## Results for crystals of space group Pmmm: density of states near the Fermi level, volume per atom and density

This page collects calculated density of states near the Fermi level, volume per atom and density for 12 crystals of space group Pmmm. The calculations used r2SCAN as implemented in the unnamed code.

\begin{tabular}{lrrr}
\hline
crystal & DOS within 0.2 eV of the Fermi level (states/eV per atom) & volume per atom (Å³) & density (g/cm³) \\
\hline
NiIrW2 & 0.65 & 14.081 & 18.237 \\
CuAgPdSn & 0.34 & 16.231 & 10.143 \\
HfCoSi2 & 0.53 & 13.750 & 8.864 \\
HfTa3C4 & 0.30 & 11.399 & 14.010 \\
MnZnNiRh & 0.36 & 12.857 & 9.102 \\
Ti3NbSi4 & 0.58 & 14.754 & 4.908 \\
CoNiPd4Sn2 & 0.32 & 15.091 & 10.739 \\
ZrTi3N4 & 0.39 & 10.204 & 5.917 \\
ZrTa3Si4 & 0.35 & 16.238 & 9.541 \\
In2CuAg & 0.29 & 18.813 & 8.850 \\
Fe2Co3Ni2Pt & 0.65 & 11.615 & 10.739 \\
ZrHfTi2N4 & 0.41 & 10.801 & 8.100 \\
\hline
\end{tabular}

Across the table the density ranges from 4.908 g/cm³ for Ti3NbSi4 to 18.237 g/cm³ for NiIrW2. The density varies without a clear pattern when the crystals are ordered by volume per atom.

The density of a crystal follows from two numbers: mean atomic mass and volume per atom. Mass in u over volume in Å³, times 1.6605, gives density in g/cm³. Averaged over the 3 crystals that contain titanium, the density is 6.308 g/cm³. For the rest it is 11.136 g/cm³.